Comparing volume per atom and density across crystals that contain zinc

Below are 15 crystals that contain zinc. Their volume per atom and density come from calculations with SevenNet-0+D3(BJ) in SevenNet 0.13.0. The mean atomic mass is fixed by the formula. The calculations do not change it.

| crystal | structure | volume per atom (Å³) | mean atomic mass (u) | density (g/cm³) |
|---|---|---|---|---|
| ZnSiN2 | R-3m | 8.589 | 30.37 | 5.87 |
| MgZnO2 | P-4m2 | 12.087 | 30.42 | 4.18 |
| MgZn3O4 | Cc | 12.094 | 35.56 | 4.88 |
| ZnGeO3 | R-3 | 10.135 | 37.20 | 6.10 |
| CaZn3O4 | Cm | 13.343 | 37.53 | 4.67 |
| Zn5CdS6 | Amm2 | 21.752 | 52.64 | 4.02 |
| Zn7Se3S4 | R3m | 20.849 | 58.77 | 4.68 |
| Zn2Cd3Sn3O8 | C2 | 15.232 | 59.51 | 6.49 |
| CdZnS2 | P3m1 | 22.244 | 60.48 | 4.51 |
| MgZnIr4O8 | F-43m | 11.541 | 70.47 | 10.14 |
| Zn5CdSe6 | Amm2 | 25.462 | 76.09 | 4.96 |
| ZnCd2Se3 | Imm2 | 26.574 | 87.85 | 5.49 |
| ZnCdTeSe | R3m | 28.380 | 96.09 | 5.62 |
| Zn5Cd2Te6S | R3m | 28.633 | 96.38 | 5.59 |
| ZnTe | R3m | 28.225 | 96.49 | 5.68 |

The volume per atom is largest for Zn5Cd2Te6S, at 28.633 Å³. It is smallest for ZnSiN2, at 8.589 Å³. Crystals with a larger volume per atom mostly have a higher mean atomic mass as well. This is a trend, not a strict rule. Compare Zn5CdS6 with MgZnIr4O8. The volume per atom is larger for Zn5CdS6 (21.752 Å³) than for MgZnIr4O8 (11.541 Å³). But the mean atomic mass of Zn5CdS6 (52.64 u) is lower than that of MgZnIr4O8 (70.47 u). Taking only the 3 crystals that contain tellurium, the mean volume per atom is 28.413 Å³. Taking all the others, it is 16.659 Å³.